The table lists the calculated density, volume per atom and elastic constant C33 of 18 crystals of space group P4/mmm. All values were obtained with PET-OMat-S in UPET.

| crystal | density (g/cm³) | volume per atom (Å³) | C33 (GPa) |
|---|---|---|---|
| SnPbTeS | 6.649 | 30.32 | 107 |
| Mg4PbSb2P2 | 4.078 | 27.60 | 50 |
| Ca6AsPN2 | 2.909 | 21.37 | 143 |
| LaVZn2 | 6.675 | 19.94 | 91 |
| LaZnPt2 | 12.619 | 19.56 | 208 |
| Mg6AuPd | 4.908 | 19.00 | 66 |
| NiAuSi4 | 6.359 | 16.02 | 158 |
| Ga2PdPt | 11.998 | 15.26 | 159 |
| ZrNiSi2 | 5.876 | 14.56 | 211 |
| TaCo2Ag | 12.363 | 13.66 | 308 |
| CoNi2RuSi8 | 5.089 | 13.65 | 203 |
| Zn2NiPd | 9.275 | 13.24 | 155 |
| Ca4Mn2In2O11 | 4.595 | 12.85 | 155 |
| CoNi2Pd | 9.783 | 12.00 | 254 |
| Nb3Co12W | 10.143 | 11.97 | 313 |
| Al3Ni4Cu | 6.679 | 11.79 | 164 |
| CoCu3 | 8.943 | 11.58 | 216 |
| TaVCN | 10.530 | 10.17 | 673 |

In the table, the elastic constant C33 of TaVCN (673 GPa) is the highest, and that of Mg4PbSb2P2 (50 GPa) the lowest. In most cases, a higher elastic constant C33 goes with a smaller volume per atom. TaCo2Ag and Al3Ni4Cu depart from this tendency. The elastic constant C33 of TaCo2Ag is higher (308 GPa against 164 GPa), but its volume per atom is larger (13.66 Å³ against 11.79 Å³).